This table gives electron affinity, ionisation energy and band gap for 19 films that contain silicon, all values calculated with HSE06@PBE in GPAW 26.7.0. The calculations use structures relaxed earlier with PBE.

```
crystal         crystal structure              film  electron affinity (eV)  ionisation energy (eV)  band gap (eV)
SnSiO4(110)              I4_1/amd             4.6 Å                    5.93                    9.16            3.2
SiGeO4(110)                I4_1md             4.4 Å                    5.23                   10.05            4.8
SiO2(100)                  Pna2_1            10.3 Å                    4.15                    8.31            4.2
SiSe2(110)                  I-42d            10.6 Å                    3.91                    6.83            2.9
SiGeN2O(010)                   Cc            11.4 Å                    3.80                    7.52            3.7
HfSiC2(10-10)              P6_3mc             8.8 Å                    3.64                    4.87            1.2
SiGe5(010)                   Imm2  18.1 Å, H-capped                    3.63                    4.66            1.0
Si3Sn(010)                   Fmm2   9.7 Å, H-capped                    3.56                    4.82            1.3
Si3Ge(100)                   P2/m  12.8 Å, H-capped                    3.53                    5.01            1.5
Si2Ge3Sn(010)                Imm2  18.4 Å, H-capped                    3.51                    4.47            1.0
Si3Ge2(100)                  C2/m  17.1 Å, H-capped                    3.43                    4.88            1.5
ZnSiN2(010)                Pna2_1             9.5 Å                    3.28                    7.10            3.8
Si2N2O(010)                Cmc2_1             5.5 Å                    3.28                    7.30            4.0
SiGe2Sn(110)                I-42d   6.3 Å, H-capped                    3.22                    5.05            1.8
SiGe3(11-20)                  R3m   4.0 Å, H-capped                    2.73                    5.38            2.7
ZrSiO4(001)                I4_1/a            10.6 Å                    2.62                    8.67            6.1
Y2Si3N4O3(100)            P-42_1m             7.6 Å                    2.51                    5.16            2.7
Si2CN4(100)                  Aea2            13.8 Å                    2.33                    7.46            5.1
MgSiN2(100)                Pna2_1             5.3 Å                    2.22                    5.71            3.5
```

The mean band gap is 4.1 eV for the 7 crystals that contain oxygen and 2.3 eV for the remainder. Crystals with a higher ionisation energy generally have a larger band gap. SnSiO4(110) departs from this: its ionisation energy is higher than that of Si2N2O(010) (9.16 eV against 7.30 eV), yet its band gap is smaller (3.2 eV against 4.0 eV). A second deviation occurs between SiGeO4(110) and ZrSiO4(001), where the higher ionisation energy belongs to SiGeO4(110) (10.05 eV against 8.67 eV) but the band gap of SiGeO4(110), 4.8 eV, is smaller than that of ZrSiO4(001), 6.1 eV.